# Formation energy, lattice parameter a and phonon-limited electron mobility at 300 K of crystals with the half-Heusler structure

This table contains 14 crystals with the half-Heusler structure with their formation energy, lattice parameter a and phonon-limited electron mobility at 300 K, calculated with r2SCAN in VASP. The mobility also draws on other calculations: HSE06 bands from VASP, and GGA electron–phonon couplings from Quantum ESPRESSO.

| crystal | formation energy (eV/atom) | a (Å) | electron mobility at 300 K (cm²/(V s)) |
|---|---|---|---|
| LiInC | 0.28 | 5.375 | 6263 |
| NbGaPt | -0.73 | 6.026 | 1402 |
| LiZnN | -0.43 | 4.868 | 838 |
| NbRuP | -0.69 | 5.820 | 676 |
| TaRuP | -0.61 | 5.826 | 591 |
| NbRuAs | -0.61 | 5.937 | 544 |
| NbRuSb | -0.53 | 6.162 | 419 |
| HfRhAs | -1.09 | 6.036 | 416 |
| TaIrSn | -0.63 | 6.198 | 385 |
| NbRuBi | -0.15 | 6.277 | 331 |
| ZrPdGe | -0.86 | 6.136 | 160 |
| HfPdGe | -0.80 | 6.091 | 149 |
| ScRhTe | -1.21 | 6.282 | 133 |
| TiPdGe | -0.68 | 5.921 | 104 |

A higher phonon-limited electron mobility at 300 K mostly goes with a smaller lattice parameter a. NbRuSb and TiPdGe do not follow this tendency. The phonon-limited electron mobility at 300 K of NbRuSb is higher (419 cm²/(V s) vs. 104 cm²/(V s)), yet its lattice parameter a is larger than that of TiPdGe (6.162 Å vs. 5.921 Å). The series NbRuP 676 cm²/(V s), NbRuAs 544 cm²/(V s), NbRuSb 419 cm²/(V s), NbRuBi 331 cm²/(V s) differs in a single element, taken from successive rows of one group. Phonon-limited electron mobility at 300 K decreases throughout. Of all entries, LiInC has the highest phonon-limited electron mobility at 300 K, at 6263 cm²/(V s), and TiPdGe the lowest, at 104 cm²/(V s).